Summary of mean nearest-neighbour distances in crystals of space group R3m

For 14 crystals of space group R3m, mean nearest-neighbour distances were calculated with SevenNet-0 in SevenNet 0.13.0 and are tabulated below. The mean atomic mass is taken from the formula rather than computed.

| crystal | mean nearest-neighbour distance (Å) | mean atomic mass (u) |
|---|---|---|
| AlRu8W3 | 2.63 | 115.6 |
| CdHgSeS | 2.62 | 106.0 |
| Al3Ga2Sb5 | 2.69 | 82.9 |
| ZrTiW3C5 | 2.19 | 75.1 |
| ZrHfCN | 2.30 | 73.9 |
| Zn2TeS | 2.46 | 72.6 |
| GeSn5C4 | 2.26 | 71.4 |
| ZnCuIN | 2.30 | 67.5 |
| ZrTaNbVC4 | 2.21 | 58.0 |
| YSc3InN5 | 2.30 | 40.9 |
| Al2GaInN4 | 1.94 | 36.8 |
| LiGaS2 | 2.27 | 35.2 |
| Ca3SbPO8 | 1.85 | 30.8 |
| MgAlGaO4 | 1.94 | 26.4 |

Of all entries, Al3Ga2Sb5 has the largest mean nearest-neighbour distance, at 2.69 Å, and Ca3SbPO8 the smallest, at 1.85 Å. Broadly, a crystal with a higher mean atomic mass also has a larger mean nearest-neighbour distance. One case against the tendency is ZrTiW3C5 versus YSc3InN5: mean atomic mass 75.1 u against 40.9 u, but mean nearest-neighbour distance 2.19 Å against 2.30 Å, so the mean nearest-neighbour distance of ZrTiW3C5 is smaller.